Computed elastic constant C13, elastic constant C11, density and transverse speed of sound of selected crystals that contain hafnium

Here we collect calculated elastic constant C13, elastic constant C11, density and transverse speed of sound for 7 crystals that contain hafnium. The calculations used r2SCAN and were run in the unnamed code.

```
crystal    structure  C13 (GPa)  C11 (GPa)  density (g/cm³)  transverse speed of sound (km/s)
HfMo3N4        P-6m2        212      567.7             10.4                             3.740
HfV3N4        P4/mmm        146      497.6              8.4                             4.320
HfTa3C4       P4/mmm        140      595.2             14.0                             3.990
Zr3HfN4        P-6m2        124      514.4              8.8                             4.264
HfTaNb2C4      I-4m2        118      668.9             10.7                             4.553
CaHf2PbO6     P4/mmm         84      363.1              8.4                             3.295
Hf2SiC        P4/mmm         60      304.9             10.5                             3.178
```

The transverse speed of sound and the elastic constant C11 tend to go together in this table: a higher transverse speed of sound usually comes with a higher elastic constant C11. The trend does not hold for HfV3N4 and HfMo3N4. The transverse speed of sound is 4.320 km/s for HfV3N4 and 3.740 km/s for HfMo3N4, while the elastic constant C11 is 497.6 GPa and 567.7 GPa respectively, so the elastic constant C11 of HfV3N4 is lower. HfTaNb2C4 has the highest elastic constant C11 in the table (668.9 GPa), and Hf2SiC the lowest (304.9 GPa).